Computed outward shift of the neighbours and maximum shift of a host atom of nitrogen vacancies in crystals that contain nitrogen

This file holds outward shift of the neighbours and maximum shift of a host atom for 9 nitrogen vacancies in crystals that contain nitrogen. The values come from PET-OMat-S calculations run in UPET 0.3.1.

| crystal | crystal structure | defect | mean outward shift of neighbours (Å) | max. shift of a host atom (Å) |
|---|---|---|---|---|
| Al2BN3 | – | N vacancy, sheet, cell of 23 atoms | 0.34 | 0.344 |
| NbMoCN | P3m1 | N vacancy, cell of 35 atoms | 0.07 | 0.103 |
| Sc4AlN5 | C2/m | N vacancy (next to 6 Sc), cell of 29 atoms | 0.07 | 0.081 |
| BN | wurtzite | N vacancy, cell of 35 atoms | 0.05 | 0.063 |
| Sc3GaN4 | Pmmm | N vacancy (site 2 of 3), cell of 31 atoms | 0.01 | 0.449 |
| Sc2AlGaN4 | P4/mmm | N vacancy (next to 1 Al, 1 Ga and 4 Sc), cell of 31 atoms | 0.01 | 0.377 |
| AlN | zinc blende | N vacancy, cell of 53 atoms | 0.01 | 0.008 |
| Ga5InN6 | P3m1 | N vacancy (site 5 of 6), cell of 47 atoms | 0.00 | 0.046 |
| YSc2InN4 | Pmm2 | N vacancy (site 2 of 4), cell of 31 atoms | 0.00 | 0.112 |

Knowing the maximum shift of a host atom of a crystal here does not help predict its outward shift of the neighbours. The largest maximum shift of a host atom belongs to the N vacancy in Sc3GaN4 (0.449 Å). The smallest maximum shift of a host atom belongs to the N vacancy in AlN (0.008 Å). Of the crystals listed, 3 contain gallium. On average their maximum shift of a host atom is 0.291 Å. The other crystals average 0.118 Å.